Calculations with SCAN in VASP have given us the volume per atom and band gap of 17 crystals that contain bromine, which are set out in the table below.

| crystal | structure | volume per atom (Å³) | band gap (eV) |
|---|---|---|---|
| CaHBr | P6_3/mmc | 18.998 | 3.831 |
| AgBr | CsCl type | 22.406 | 0.611 |
| RbZn2BBr2O3 | R32 | 23.220 | 4.262 |
| Na4Br3Cl | Pm-3m | 24.600 | 5.244 |
| CaBrCl | half-Heusler | 27.442 | 4.845 |
| CaMgSnPBr3 | Pmmm | 27.548 | 0.000 |
| Ag2PtI3Br | Amm2 | 30.546 | 0.402 |
| K2PbPBr | Cmmm | 35.230 | 0.000 |
| KBr | rock salt | 35.564 | 5.057 |
| Cs2SnBr6 | Fm-3m | 36.181 | 1.751 |
| CsCaBr3 | cubic perovskite | 36.887 | 5.167 |
| CsPbBr3 | Pnma | 37.738 | 3.183 |
| PbBr2 | rutile | 37.829 | 2.806 |
| KCdI2Br | P4/mmm | 38.406 | 0.400 |
| RbBr | rock salt | 40.900 | 4.870 |
| CsSnI2Br | P4/mmm | 45.134 | 0.373 |
| CsBr | rock salt | 48.319 | 4.863 |

The values KBr 5.057 eV, RbBr 4.870 eV, CsBr 4.863 eV show the band gap falling with every step down the group of the one element that changes. We see no clear relation between the volume per atom and the band gap in this table. The calculations do not establish that all of these crystals can be made, and some of them are purely hypothetical.